## Crystals of space group I4/mmm compared by density and mean nearest-neighbour distance

The density and mean nearest-neighbour distance of 8 crystals of space group I4/mmm were calculated with SevenNet at the SevenNet-0+D3(BJ) level and are collected in the table. The mean atomic mass follows from the formula alone and needs no calculation.

```
crystal      mean atomic mass (u)  density (g/cm³)  mean nearest-neighbour distance (Å)
Cs2AgBiBr6                 106.21              4.9                                 3.04
Ag3Cl2F                     68.92              6.0                                 2.49
Rb2MgF4                     38.75              3.9                                 2.26
Ca3Ga2Cl2O5                 34.21              4.1                                 2.22
Zr2N2O                      45.29              4.2                                 2.05
Hf2N2O                      80.20              7.8                                 2.02
Ta2O5                       63.13              5.5                                 1.92
Ti2N2O                      27.95              3.3                                 1.89
```

Hf2N2O has the highest density in the table (7.8 g/cm³), and Ti2N2O the lowest density (3.3 g/cm³). The density generally follows the mean atomic mass: where one is higher, the other is usually higher.

Compare Cs2AgBiBr6 and Ag3Cl2F: 106.21 u against 68.92 u for the mean atomic mass, but 4.9 g/cm³ against 6.0 g/cm³ for the density, so the density of Cs2AgBiBr6 is lower despite its higher mean atomic mass. With a volume per atom of 36.16 Å³ against 19.19 Å³ for Ag3Cl2F, Cs2AgBiBr6 ends up less dense even though its atoms are heavier. In Ti2N2O 3.3 g/cm³, Zr2N2O 4.2 g/cm³, Hf2N2O 7.8 g/cm³, where one element moves down its group, the density goes up at every step.